On the formation energy, density and lattice parameter a of crystals of space group I4mm

Calculations with revPBE in GPAW 26.7.0 gave the formation energy, density and lattice parameter a listed here for 6 crystals of space group I4mm.

| crystal | formation energy (eV/atom) | density (g/cm³) | a (Å) |
|---|---|---|---|
| LaAl3Au | −0.6616 | 6.450 | 4.4047 |
| LaAl3Ni | −0.5544 | 4.675 | 4.3201 |
| LaAl3Cu | −0.4826 | 4.664 | 4.3162 |
| HfWSi | −0.1957 | 12.601 | 3.3585 |
| WSiGe | −0.0796 | 10.710 | 3.2975 |
| WSiC | 0.4656 | 9.954 | 2.9375 |

Sorted by formation energy, the crystals stood in exactly the reverse order of that by lattice parameter a, with no exception.